**Crystals of space group P-3m1, calculated refractive index, band gap and volume per atom**

The following table gives refractive index, band gap and volume per atom for 6 crystals of space group P-3m1. These are calculated values, obtained with the unnamed plane-wave code at the r2SCAN level.

```
crystal     long-wavelength refractive index  band gap (eV)  volume per atom (Å³)
Sc2GaN3                                2.917            1.2                 10.70
Ca2MgO3                                1.858            4.6                 12.25
MgHfIn2O6                              2.086            1.9                 12.67
Lu2O3                                  2.056            4.5                 12.68
Ca2CdO3                                1.998            3.0                 13.48
Ba3CaNb2O9                             2.100            3.3                 14.74
```

There is a general tendency for the refractive index to be lower where the band gap is larger. Lu2O3 and Ca2CdO3 are an exception: the band gap of Lu2O3 is larger (4.5 eV against 3.0 eV), but its refractive index of 2.056 is higher than that of Ca2CdO3 (1.998). The band gap ranges from 1.2 eV for Sc2GaN3 to 4.6 eV for Ca2MgO3.